We calculated the volume per atom, density of states near the Fermi level and band gap of 13 crystals of four elements with PBEsol, using ABINIT. The values are collected below.

| crystal | structure | volume per atom (Å³) | DOS within 0.2 eV of the Fermi level (states/eV per atom) | band gap (eV) |
|---|---|---|---|---|
| KSrNb2O6 | P4/mmm | 12.792 | 0.17 | 0.000 |
| Rb2TeBrF6 | Fm-3m | 23.863 | 0.39 | 0.000 |
| CsWN2F | P4/mmm | 14.278 | 0.37 | 0.000 |
| Ba2TaBiO6 | P4/mmm | 15.653 | 0.10 | 0.000 |
| Zr2TaNbN4 | P-6m2 | 11.043 | 0.38 | 0.000 |
| Al2GaAsN2 | P3m1 | 13.680 | 0.19 | 0.000 |
| ZrAlWC | P-6m2 | 14.752 | 0.55 | 0.000 |
| GaInAsN | P3m1 | 18.861 | 0.11 | 0.000 |
| K2TeBrF6 | Fm-3m | 23.494 | 0.38 | 0.000 |
| Zr2HfNb2N5 | I4mm | 11.184 | 0.34 | 0.000 |
| TiAlNiCu | F-43m | 12.753 | 0.51 | 0.000 |
| NbCrMo2C2 | P3m1 | 12.003 | 0.54 | 0.000 |
| Al5CuWMo | P4/mmm | 14.391 | 0.12 | 0.000 |

Knowing the volume per atom of a crystal in this table says little about its density of states near the Fermi level. Averaged over the 3 crystals that contain fluorine, the volume per atom is 20.545 Å³. For the rest it is 13.711 Å³. At the two ends of the volume per atom range are Rb2TeBrF6, with 23.863 Å³, and Zr2TaNbN4, with 11.043 Å³. The volume per atom hardly separates KSrNb2O6 (12.792 Å³) from TiAlNiCu (12.753 Å³). The density of states near the Fermi level does, at 0.17 states/eV per atom against 0.51 states/eV per atom.